## Distance to the site's neighbours, substitution energy and change in volume per atom of point defects in crystals that contain selenium

Below are distance to the site's neighbours, substitution energy and change in volume per atom for 12 point defects in crystals that contain selenium. The values were computed with PBE+D3(BJ), using VASP.

```
crystal,crystal structure,defect,mean distance to neighbours (Å),substitution energy (eV),change in volume (%)
TiSn3Se5S3,P3m1,"Ga-doped, cell of 36 atoms",2.5584,0.5,-2.2
ZrSnSe4,P2/m,"Te-doped, cell of 24 atoms",2.9156,0.5,1.7
Mo2SeS3,C2/m,"In-doped, cell of 24 atoms",2.5917,5.2,3.2
TaMoSe2S2,P-6m2,"Cl-doped, −3% biaxial strain in the (0001) plane, cell of 24 atoms",2.4817,0.9,-0.7
W3MoSe6S2,P3m1,"Cl-doped, cell of 36 atoms",2.5000,1.2,0.0
Al8Se7S,P3m1,"Cl-doped, cell of 64 atoms",2.5904,0.5,-0.2
W3MoSe8,Pmm2,"Cl-doped, cell of 24 atoms",2.5033,1.0,-1.2
Ga2SeS,P6_3mc,"As-doped, −1.5% biaxial strain in the (0001) plane, cell of 32 atoms",2.3906,2.0,-1.6
Se,P3_221,"Te-doped, cell of 27 atoms",2.6319,0.0,1.3
Ti2Sn2SeS7,P3m1,"Al-doped, cell of 36 atoms",2.4197,-0.9,-2.7
TaNbSeS3,P3m1,"Sc-doped, cell of 24 atoms",2.5424,-0.5,1.4
Al4TeSe2S,P3m1,"P-doped, cell of 32 atoms",2.3278,1.5,-1.9
```

In most cases, the larger the change in volume per atom, the larger the distance to the site's neighbours. Compare Cl-doped TaMoSe2S2 and Ga-doped TiSn3Se5S3: change in volume per atom −0.7 % against −2.2 %, distance to the site's neighbours 2.4817 Å against 2.5584 Å. Here the larger change in volume per atom comes with a distance to the site's neighbours that is smaller. Change in volume per atom: maximum 3.2 % (In-doped Mo2SeS3), minimum −2.7 % (Al-doped Ti2Sn2SeS7).

Neutral defects only. The reference for exchanged atoms is the pure elements.